The values below are calculated, not measured. They give the distance to the site's neighbours, substitution energy and change in volume per atom of 11 lead-doped crystals, from PBEsol runs in VASP.

| crystal | crystal structure | defect | mean distance to neighbours (Å) | substitution energy (eV) | change in volume (%) |
|---|---|---|---|---|---|
| Cd6SnSb | P4/mmm | Pb-doped, cell of 32 atoms | 3.18 | 0.1 | 0.559 |
| LiBi | P4/mmm | Pb-doped, cell of 32 atoms | 3.22 | 0.2 | −0.243 |
| InAg6Sn | P4/mmm | Pb-doped, cell of 32 atoms | 2.99 | 0.7 | 1.088 |
| Li3Sb | P6_3/mmc | Pb-doped, cell of 24 atoms | 3.11 | 1.9 | 2.020 |
| ScGaIn2O6 | R3 | Pb-doped, cell of 40 atoms | 2.28 | 3.3 | 3.280 |
| Al2GaInN4 | P-42m | Pb-doped, cell of 32 atoms | 2.27 | 3.7 | 3.505 |
| BaSnO3 | cubic perovskite | Pb-doped, cell of 35 atoms | 2.94 | 4.2 | −0.359 |
| MgSc2S4 | spinel | Pb-doped, cell of 28 atoms | 2.75 | 4.8 | 2.159 |
| MgAl2C2 | P-3m1 | Pb-doped, cell of 30 atoms | 2.39 | 5.4 | 5.141 |
| AlGa2N3 | Cmc2_1 | Pb-doped, cell of 24 atoms | 2.22 | 6.3 | 5.786 |
| ZrHfN2 | R-3m | Pb-doped, cell of 28 atoms | 2.46 | 6.9 | 3.131 |

- In most cases, a crystal with a larger change in volume per atom has a smaller distance to the site's neighbours. This is a tendency, not a law.
- Among the departures from this tendency is Pb-doped Cd6SnSb. Its change in volume per atom of 0.559 % exceeds the −0.359 % of Pb-doped BaSnO3, whereas its distance to the site's neighbours (3.18 Å) is larger than the 2.94 Å found for Pb-doped BaSnO3.
- The change in volume per atom ranges from −0.359 % for Pb-doped BaSnO3 to 5.786 % for Pb-doped AlGa2N3.
- Split the table in two. The 3 crystals that contain aluminium have a mean change in volume per atom of 4.811 %. The remaining ones average 1.454 %.

The defects are neutral. Their energies are for atoms exchanged with the pure elements.